The following table gathers calculated change in volume per atom, maximum gap near the Fermi level and distance to the site's neighbours for 6 magnesium-doped crystals that contain arsenic. The calculations were performed in GPAW at the r2SCAN level.

```
crystal,crystal structure,defect,change in volume (%),max. gap near the Fermi level (eV),mean distance to neighbours (Å)
Al6As5P,Pm,"Mg-doped, cell of 24 atoms",1.4,1.7,2.5423
AlAs,zinc blende,"Mg-doped, cell of 32 atoms",1.0,1.8,2.5691
Al3As2P,Cm,"Mg-doped, cell of 36 atoms",0.9,1.8,2.5390
GaAlAs2,P3m1,"Mg-doped, cell of 36 atoms",0.8,1.2,2.5692
AlInAs2,P3m1,"Mg-doped, cell of 36 atoms",0.6,1.1,2.5974
GaInAs2,R3m,"Mg-doped, cell of 28 atoms",-0.7,0.2,2.5570
```

In most cases, the crystal with the larger maximum gap near the Fermi level of a given pair is also the one with the larger change in volume per atom. The tendency does not hold for Mg-doped Al3As2P and Mg-doped Al6As5P. Although the maximum gap near the Fermi level of Mg-doped Al3As2P is larger (1.8 eV as against 1.7 eV), its change in volume per atom of 0.9 % is smaller than the 1.4 % of Mg-doped Al6As5P.